Minimum direct gaps of crystals of space group P-3m1

The values in the table were obtained from PBEsol calculations in PySCF and cover the minimum direct gaps of 7 crystals of space group P-3m1. The crystal structures had been relaxed beforehand with PBE. The column for mean atomic mass was filled in from the formulas, not from the calculations.

| crystal | minimum direct gap (eV) | mean atomic mass (u) |
|---|---|---|
| ScAl2InO6 | 2.848 | 31 |
| Sc2InN3 | 2.063 | 41 |
| La2TeS2 | 2.069 | 94 |
| ScAl2GaO6 | 3.087 | 26 |
| YScAl2O6 | 4.013 | 28 |
| Sc2GaN3 | 1.948 | 34 |
| LaScAl2O6 | 3.717 | 33 |

A higher mean atomic mass tended to go with a smaller minimum direct gap in this set. La2TeS2 did not follow this tendency. Its mean atomic mass was higher than that of Sc2GaN3 (94 u against 34 u), yet its minimum direct gap was larger, at 2.069 eV against 1.948 eV.

We did not determine whether every crystal in the list can be made. Some of them exist only on paper, and calculations of this kind do not decide the question.